A table of formation energy and Debye temperature for crystals that contain cobalt

Take 13 crystals that contain cobalt. Their formation energy and Debye temperature were worked out with r2SCAN in VASP, and that is what the table shows.

| crystal | formation energy (eV/atom) | elastic Debye temperature (K) |
|---|---|---|
| FeCo2Pb (Heusler) | 0.265 | 313.4 |
| Ga4CoIr3 (Im-3m) | -0.389 | 314.8 |
| ZrCo2Sn (Heusler) | -0.431 | 418.2 |
| FeCo3 (Cu3Au type) | -0.039 | 421.4 |
| FeCoRuGe (F-43m) | -0.214 | 423.7 |
| Ti2Co3Ir3 (R-3m) | -0.418 | 466.9 |
| FeCo2Ge (Heusler) | -0.230 | 500.3 |
| GaFeCo2 (Heusler) | -0.279 | 504.7 |
| Nb4Co4SiGe3 (P-43m) | -0.559 | 505.1 |
| Nb2Co2SiGe (P-4m2) | -0.587 | 523.6 |
| Nb4Co4Si3Ge (P-43m) | -0.613 | 542.8 |
| NbCoSi (half-Heusler) | -0.642 | 563.1 |
| Co3NiSi4 (R3) | -0.487 | 634.0 |

Co3NiSi4 comes out with the highest Debye temperature in the table, 634.0 K, while FeCo2Pb has the lowest, 313.4 K. On the whole, the higher the Debye temperature, the lower the formation energy, as a rule rather than without fail. Compare FeCo2Ge with ZrCo2Sn. The Debye temperature is higher for FeCo2Ge (500.3 K against 418.2 K), but the formation energy of FeCo2Ge is higher (-0.230 eV/atom against -0.431 eV/atom). FeCo2Pb and Ga4CoIr3 have nearly the same Debye temperature, 313.4 K and 314.8 K, yet their formation energies are clearly apart, at 0.265 eV/atom and -0.389 eV/atom. The 5 crystals that contain silicon have a mean Debye temperature of 553.7 K, while the others average 420.4 K.